Calculated minimum direct gaps of crystals of space group C2/m

Listed here are the minimum direct gaps of 6 crystals of space group C2/m, as obtained from r2SCAN calculations run in GPAW. The crystal structures had been relaxed with PBE before these calculations. Unlike the other columns, the mean atomic mass is taken from the formula, not from the calculations.

```
crystal,mean atomic mass (u),minimum direct gap (eV)
TlBiSeS,131.10,0.6
Si3SnO8,27.58,3.9
Sr2ZrSnO6,48.12,4.4
Sr2HfSnO6,56.84,4.6
Cs4TlF5,83.10,4.9
Cs4RbF5,71.21,6.2
```

The minimum direct gap ranges from 0.6 eV for TlBiSeS to 6.2 eV for Cs4RbF5. In this table, the mean atomic mass and the minimum direct gap show no clear relation.

Calculations of this kind do not show whether all of these crystals can be made, and some of them exist only on paper.